The formation energies of crystals that contain tin

For 18 crystals that contain tin, the table gives the formation energies. These are calculated values, obtained with PW91 in SIESTA 5.4.2. The mean atomic mass is not a result of the calculations. It follows directly from the formula.

```
crystal	structure	mean atomic mass (u)	formation energy (eV/atom)
Si2SnC5	P3m1	29.4	0.82
Cu2AgSn	P3m1	88.4	0.13
SiGeSn2	Pmm2	84.5	0.12
Si5Ge5Sn2	Cm	61.7	0.10
Si5Ge8Sn3	Pmm2	67.3	0.07
CuAg2Sn	Pmm2	99.5	0.07
SiGe5Sn6	Cm	92.0	0.06
Au5Sn	R32	183.9	-0.04
MgCdAuSn	F-43m	113.1	-0.11
Ni4CuPdSn2	R-3m	80.3	-0.13
Sn2Te3Se	Pm	116.5	-0.18
Ir3Sn2S2	R-3m	125.5	-0.25
Ti5Sn3	P6_3/mcm	74.4	-0.32
Li2SnN2	P-3m1	32.1	-0.40
LiMgAuSn	F-43m	86.7	-0.41
Zr5Sn3	P6_3/mcm	101.5	-0.54
GeSn3O8	Pmmm	46.4	-1.47
Mg2Zn2SnO5	R3m	37.8	-1.80
```

Sorting the crystals by formation energy does not put them in any recognizable order of mean atomic mass. If we split the table, the 5 crystals that contain silicon come to a mean formation energy of 0.23 eV/atom, compared with -0.42 eV/atom for the remaining ones.